**Crystals that contain iron: maximum atomic spin moments**

The table below lists the maximum atomic spin moments of 20 crystals that contain iron, as calculated with LDA in Quantum ESPRESSO. Before the calculations, the structures were relaxed with PBEsol. The mean atomic mass is not a result of the calculations but follows directly from the chemical formula.

```
crystal               mean atomic mass (u)  max. spin moment of an atom (μB)
Li4Fe3NiO8 (R-3m)                       24                              0.98
Fe4Sb2TeSe (P-6m2)                      84                              1.51
GaFe3C (Pm-3m)                          50                              0.94
Al4FeHgSe8 (F-43m)                      71                              3.14
GeFe2O4 (spinel)                        35                              3.37
Fe5Co2PdPt2 (P4/mmm)                    89                              2.65
FePdB2 (Imma)                           46                              0.75
MnFeNiPt (Pmmm)                         91                              2.91
CrFeAuPt (Pmm2)                        125                              2.70
Fe9CoPdPt (Pm)                          72                              2.72
TiFePd6 (P4/mmm)                        93                              3.34
Mn2Fe3Co3 (R-3m)                        57                              2.53
AlFePdRh (Pmmm)                         73                              2.91
MnAl4FeMo6 (I4mm)                       66                              0.69
CrFeNiPt (Pmm2)                         90                              2.29
Fe4Ni (I4/mmm)                          56                              2.59
FeCoNi (I4mm)                           58                              2.42
TiFeO3 (R3c)                            30                              3.34
ZnFe2Ni3 (P4/mmm)                       59                              0.00
FeNiSbBr (P3m1)                         79                              2.03
```

- The maximum atomic spin moment ranges from 0.00 μB for ZnFe2Ni3 to 3.37 μB for GeFe2O4.
- No clear relation between the mean atomic mass and the maximum atomic spin moment appears in this table.
- Although the mean atomic mass of FeCoNi (58 u) is close to that of ZnFe2Ni3 (59 u), the two differ markedly in maximum atomic spin moment, with 2.42 μB and 0.00 μB.